**Calculated minimum direct gap and effective electron mass of crystals of four elements**

The table below lists the minimum direct gap and effective electron mass of 6 crystals of four elements, as calculated with PBEsol in GPAW 26.7.0. The calculations were performed on structures previously relaxed with rVV10. The mean atomic mass is included for reference. It is fixed by the formula and does not come from the calculations.

| crystal | structure | minimum direct gap (eV) | mean atomic mass (u) | electron mass (mₑ) |
|---|---|---|---|---|
| Ge3SnTe2Se2 | Pm | 0.602 | 94 | 0.24 |
| AlB2AsN2 | Cm | 1.335 | 25 | 0.47 |
| MgZn2Sn3O6 | P3m1 | 0.862 | 51 | 0.64 |
| Ge4TeSe2S | Pm | 0.694 | 76 | 0.23 |
| AgBP2S6 | C2 | 0.996 | 37 | 0.94 |
| MgZn2Ge3O6 | P3m1 | 0.747 | 39 | 0.77 |

Of the crystals listed, AlB2AsN2 has the largest minimum direct gap (1.335 eV), while Ge3SnTe2Se2 has the smallest minimum direct gap (0.602 eV). Crystals with a higher mean atomic mass are generally found to have a smaller minimum direct gap, although the trend is not followed in every case. The trend does not hold for MgZn2Sn3O6 and MgZn2Ge3O6: although MgZn2Sn3O6 has the higher mean atomic mass of the two (51 u against 39 u), its minimum direct gap of 0.862 eV is larger than the 0.747 eV of MgZn2Ge3O6. Averaged over the 3 crystals that contain germanium, the minimum direct gap comes to 0.681 eV, against 1.064 eV for the crystals that do not.